For this exercise we calculated the mean nearest-neighbour distance and band gap of 14 crystals of space group Cmcm that contain sulfur with PBEsol, using Quantum ESPRESSO 7.5, and collected the results in the table.

```
crystal   mean nearest-neighbour distance (Å)  band gap (eV)
MgSO4                                  1.5710          5.703
MnSO4                                  1.5849          1.276
CdSO4                                  1.6127          3.015
CaSO4                                  1.6300          6.080
Li2SO4                                 1.6302          6.226
VGaS4                                  2.1800          0.398
SrZnSO                                 2.2248          2.312
CaIrS2O                                2.2463          0.000
BaZnSO                                 2.2730          2.152
AgAuS                                  2.3933          0.337
Ag2S                                   2.4221          0.949
AgHgS                                  2.4511          0.000
SnS                                    2.5890          0.000
AgBiSCl2                               2.6267          1.029
```

With a mean nearest-neighbour distance of 1.6127 Å and 1.6300 Å, CdSO4 and CaSO4 are almost alike in this respect. Their band gap is not: 3.015 eV against 6.080 eV. In most cases, the crystal with the larger mean nearest-neighbour distance has the smaller band gap. AgBiSCl2 and CaIrS2O go against this. The mean nearest-neighbour distance is larger for AgBiSCl2 (2.6267 Å) than for CaIrS2O (2.2463 Å), whereas the band gap of AgBiSCl2, 1.029 eV, is larger than that of CaIrS2O, 0.000 eV. One more exception: the mean nearest-neighbour distance is larger for Li2SO4 (1.6302 Å) than for MnSO4 (1.5849 Å), but the band gap of Li2SO4, 6.226 eV, is larger than the 1.276 eV found for MnSO4. The 8 crystals that contain oxygen have a mean band gap of 3.345 eV, the others one of 0.452 eV.